Listed below are the volume per atom and maximum zone-centre phonon frequency without LO shift of 15 crystals of two elements, as calculated with PET-MAD-S 1.6+D3(BJ) in UPET.

| crystal | volume per atom (Å³) | max. phonon at Γ, no LO shift (cm⁻¹) |
|---|---|---|
| BP (zinc blende) | 11.55 | 813.85 |
| HfS2 (CdI2 type) | 22.36 | 323.65 |
| H11C19 (P2_1/c) | 10.42 | 3184.81 |
| ZnSe (wurtzite) | 22.39 | 214.61 |
| InS (P6_3/mmc) | 26.35 | 303.97 |
| TiO2 (P4_2/nmc) | 9.76 | 673.47 |
| OsSi (P2_13) | 13.19 | 469.07 |
| SiH (P-3m1) | 16.57 | 2190.87 |
| InSe (R3m) | 29.23 | 233.44 |
| TiSe5 (Cmcm) | 24.19 | 334.94 |
| BaO (P4/nmm) | 19.82 | 304.46 |
| AgCl (wurtzite) | 26.34 | 213.32 |
| MoS2 (R3m) | 17.82 | 436.60 |
| MgBr2 (CdI2 type) | 26.20 | 320.19 |
| HgS (P3_221) | 23.93 | 336.87 |

The maximum zone-centre phonon frequency without LO shift and the volume per atom tend to move in opposite directions: where the maximum zone-centre phonon frequency without LO shift is higher, the volume per atom is usually smaller. TiSe5 and BaO go against this tendency. With a maximum zone-centre phonon frequency without LO shift of 334.94 cm⁻¹, TiSe5 is above BaO (304.46 cm⁻¹), while the volume per atom of TiSe5, 24.19 Å³, is larger than that of BaO, 19.82 Å³. Of all crystals here, AgCl comes out with the lowest maximum zone-centre phonon frequency without LO shift, 213.32 cm⁻¹. At the other end is H11C19, with 3184.81 cm⁻¹.